The table below lists the longitudinal speed of sound and lattice thermal conductivity at 300 K of 11 crystals of space group C2/m, all calculated at the PBEsol level with the unnamed plane-wave code.

| crystal | longitudinal speed of sound (km/s) | lattice thermal conductivity at 300 K (W/(m K)) |
|---|---|---|
| Ba2Nb2O7 | 4.140 | 1.7 |
| SnPb3Te4 | 3.238 | 1.8 |
| Sr2Nb2O7 | 5.309 | 3.0 |
| Ca2Nb2O7 | 6.031 | 4.6 |
| Sc2AlIn2N5 | 7.717 | 6.4 |
| Sc2Al2InN5 | 8.671 | 7.6 |
| NbAlO4 | 8.172 | 15.9 |
| GeSn3O8 | 6.947 | 22.2 |
| Si4Sn | 6.522 | 30.7 |
| Si3GeO8 | 10.464 | 41.3 |
| Si4Ge | 7.497 | 46.2 |

In most cases, the crystal with the higher longitudinal speed of sound of a given pair is also the one with the higher lattice thermal conductivity at 300 K. Compare Sc2AlIn2N5 with Si4Sn. With 7.717 km/s against 6.522 km/s, Sc2AlIn2N5 has a higher longitudinal speed of sound, yet its lattice thermal conductivity at 300 K of 6.4 W/(m K) is lower than the 30.7 W/(m K) of Si4Sn.